Calculated lattice parameter a and minimum direct gap for crystals of space group Fm-3m that contain oxygen

Entries: 7 crystals of space group Fm-3m that contain oxygen. Columns: lattice parameter a and minimum direct gap, as calculated with r2SCAN in GPAW.

| crystal | a (Å) | minimum direct gap (eV) |
|---|---|---|
| BaSrHf2O6 | 8.3074 | 4.2 |
| Ba2InSbO6 | 8.2912 | 1.7 |
| Ba2MgMoO6 | 8.1118 | 2.5 |
| K2TaNbO6 | 7.9764 | 2.3 |
| Sr2VInO6 | 7.9715 | 2.0 |
| LuAl2BiO6 | 7.4337 | 3.0 |
| LuYAl2O6 | 7.3519 | 3.5 |

The minimum direct gap and the lattice parameter a show no clear relation in this table. Of all entries, BaSrHf2O6 has the largest lattice parameter a at 8.3074 Å, while LuYAl2O6 has the smallest at 7.3519 Å. Crystals that contain barium, 3 in all, show a mean lattice parameter a of 8.2368 Å. For the others the mean is 7.6834 Å.